For 7 point defects in crystals that contain palladium, change in volume per atom and substitution energy were calculated with PET-MAD-S 1.6 using UPET. The results are tabulated below.

```
crystal   crystal structure                      defect  change in volume (%)  substitution energy (eV)
PdSb              NiAs type  Zn-doped, cell of 32 atoms                  0.35                     0.849
Ga5Pd                I4/mcm  Pb-doped, cell of 24 atoms                  4.47                     1.299
PdPtSi2              Pmn2_1  Zn-doped, cell of 32 atoms                 -0.02                    -0.278
Pd                      fcc  Re-doped, cell of 27 atoms                 -0.22                    -0.227
PdTe              NiAs type  Br-doped, cell of 32 atoms                  0.03                     0.072
SrPd2Ge2             I4/mmm  Ga-doped, cell of 25 atoms                  0.06                    -0.095
BaPd2           cubic Laves  Ag-doped, cell of 24 atoms                  1.00                     0.557
```

In most cases, the change in volume per atom increases as the substitution energy does. One exception is Zn-doped PdSb compared with Ag-doped BaPd2: its substitution energy is higher (0.849 eV against 0.557 eV), but its change in volume per atom is smaller (0.35 % against 1.00 %). Of the crystals listed, Pb-doped Ga5Pd has the largest change in volume per atom (4.47 %) and Re-doped Pd the smallest change in volume per atom (-0.22 %).

Only neutral defects are considered. Atoms are exchanged with the pure elements.